For each of 7 crystals that contain manganese, the net spin moment per atom and Fermi velocity given in the table were obtained from OFR2 calculations carried out with VASP.

| crystal | net moment per atom (μB) | mean Fermi velocity (×10⁵ m/s) |
|---|---|---|
| MnAu2Sn (Heusler) | 1.06 | 8.8 |
| MnAg2Sn (Heusler) | 1.05 | 7.9 |
| MnInCo2 (Heusler) | 1.12 | 2.2 |
| MnCo2Pb (Heusler) | 1.29 | 5.1 |
| MnNi (CsCl type) | 2.23 | 3.3 |
| MnCo2Sn (Heusler) | 1.26 | 5.3 |
| MnPd2Sn (Heusler) | 1.05 | 7.2 |

On the whole, a higher Fermi velocity is accompanied by a smaller net spin moment per atom. MnCo2Pb and MnInCo2 go against this tendency. MnCo2Pb has the higher Fermi velocity of the two (5.1 ×10⁵ m/s against 2.2 ×10⁵ m/s). Yet its net spin moment per atom is larger: 1.29 μB against 1.12 μB. Taking separately the 4 crystals that contain tin, one finds a mean Fermi velocity of 7.3 ×10⁵ m/s for them and of 3.5 ×10⁵ m/s for the rest.